This exercise uses calculated data for 9 crystals of space group P4/mmm that contain oxygen. The table gives density, mean nearest-neighbour distance, formation energy and minimum direct gap, obtained with r2SCAN in VASP.

| crystal | density (g/cm³) | mean nearest-neighbour distance (Å) | formation energy (eV/atom) | minimum direct gap (eV) |
|---|---|---|---|---|
| MgZrAl2O6 | 4.65 | 1.9502 | −2.9975 | 3.1 |
| Ba2SO | 4.79 | 3.0341 | −2.3930 | 2.0 |
| Li2TiWO6 | 5.00 | 1.9817 | −2.5580 | 1.2 |
| LaYSc2O6 | 5.27 | 2.1701 | −3.5420 | 3.0 |
| WMoO6 | 5.68 | 1.8988 | −2.1416 | 0.6 |
| Sr3HfTi2O9 | 5.96 | 2.1281 | −3.5552 | 2.6 |
| BaZrGa2O6 | 6.78 | 2.0597 | −2.4977 | 2.6 |
| ScPb2PO6 | 8.07 | 2.0168 | −1.9866 | 1.3 |
| ScAlBi2O6 | 8.14 | 2.0639 | −2.2132 | 1.5 |

The formation energy and the minimum direct gap are roughly opposed here. A higher formation energy generally comes with a smaller minimum direct gap. MgZrAl2O6 and Sr3HfTi2O9 run against this tendency. Although MgZrAl2O6 has the higher formation energy (−2.9975 eV/atom, compared with −3.5552 eV/atom for Sr3HfTi2O9), its minimum direct gap of 3.1 eV is larger than the 2.6 eV of Sr3HfTi2O9. We find the same kind of exception for Ba2SO and Li2TiWO6. Here Ba2SO has the higher formation energy, −2.3930 eV/atom compared with −2.5580 eV/atom. Its minimum direct gap should then follow the tendency. Instead, the minimum direct gap of Ba2SO is larger, at 2.0 eV compared with 1.2 eV for Li2TiWO6. The largest minimum direct gap in the table belongs to MgZrAl2O6, at 3.1 eV. The smallest belongs to WMoO6, at 0.6 eV.